Calculated elastic constant C44, elastic constant C13 and transverse speed of sound for crystals that contain hafnium

The elastic constant C44, elastic constant C13 and transverse speed of sound in this table come from SevenNet-0 calculations in SevenNet 0.13.0 and cover 10 crystals that contain hafnium. Mean atomic masses are not from the calculations but from the formulas.

```
crystal           C44 (GPa)  C13 (GPa)  mean atomic mass (u)  transverse speed of sound (km/s)
Hf4TiCN4 (R3m)        133.6     206.48                    83                              2.99
HfTiN2 (P-6m2)        113.2     186.36                    64                              3.49
Hf2SiGeO8 (I-4)        75.4     142.48                    49                              3.38
Hf2GeN4 (R3m)          30.6     141.62                    69                              2.06
ZrHfPb2O6 (R3m)        38.4      74.71                    78                              2.43
Ca4HfO6 (R-3c)         41.6      47.39                    40                              2.83
HfSnSO2 (P4/mmm)       25.8      41.48                    72                              2.89
BaHfO2 (R3m)           23.4      38.50                    87                              1.73
La2HfPbO6 (R-3)        31.0      34.33                    76                              2.22
Na2Hf3Cl8 (R-3m)       11.6      20.78                    67                              1.85
```

On the whole, elastic constant C44 rises with transverse speed of sound in this table, with some exceptions. One exception is HfSnSO2: its transverse speed of sound is higher than that of ZrHfPb2O6 (2.89 km/s against 2.43 km/s), yet its elastic constant C44 is lower (25.8 GPa against 38.4 GPa). Transverse speed of sound ranges from 1.73 km/s for BaHfO2 up to 3.49 km/s for HfTiN2.